The table lists band gaps for 8 crystals of space group I4mm that contain oxygen, calculated with LDA in GPAW 26.7.0. Geometries come from an earlier relaxation with PBEsol. Mean atomic mass is taken from the formula alone.

```
crystal      mean atomic mass (u)  band gap (eV)
ZrTiGe2O6                    38.0            1.5
SrLi2TaNbO7                  40.6            1.6
TiNbSn2O6                    47.4            0.0
WMoO5                        51.4            0.0
CdCu2WO4                     60.9            0.4
TiSnPb2O6                    67.7            2.4
NbSnPb2O6                    72.2            0.0
HfTiPb2O6                    73.7            2.2
```

For the 4 crystals that contain titanium, mean band gap is 1.5 eV. For all others it is 0.5 eV. No clear relation between band gap and mean atomic mass shows in this table. Measured band gaps are usually larger than those from LDA.